# Volume per atom and minimum direct gap for a set of crystals of space group R-3m

The volume per atom and minimum direct gap in this table were calculated for 18 crystals of space group R-3m with PBE. The calculations were run in VASP. PBE usually gives volumes slightly larger than measured ones, and so densities that are slightly too low.

| crystal | volume per atom (Å³) | minimum direct gap (eV) |
|---|---|---|
| Cs5AuSb2 | 47.523 | 1.172 |
| SrMgI4 | 40.074 | 2.161 |
| YbPbTe2 | 33.960 | 1.390 |
| ZnPb3Se4 | 27.149 | 0.260 |
| Y2O3 | 26.363 | 1.922 |
| Si3Ge | 21.152 | 1.048 |
| Mn2PCl | 17.867 | 1.017 |
| K4PdPtF12 | 16.949 | 1.615 |
| NaLiAs2F12 | 15.525 | 4.825 |
| Na2CdSe2O6 | 15.498 | 3.766 |
| BaSr2P2O8 | 13.871 | 5.502 |
| KRhO2 | 12.995 | 1.578 |
| Hf2Ga2InN5 | 12.489 | 1.269 |
| Ge3Sn3N8 | 11.939 | 0.254 |
| Al2In5N7 | 11.717 | 0.529 |
| Sc8AlInN10 | 11.395 | 1.172 |
| TaAlO4 | 9.704 | 1.781 |
| YAl4N5 | 9.661 | 1.294 |

- Cs5AuSb2 shows the largest volume per atom in the table (47.523 Å³), while the smallest belongs to YAl4N5 (9.661 Å³).
- For the crystals listed, the minimum direct gap and the volume per atom appear to be unrelated in any clear way.
- Among the 4 crystals that contain aluminium, the volume per atom averages 10.619 Å³, while the others average 22.382 Å³.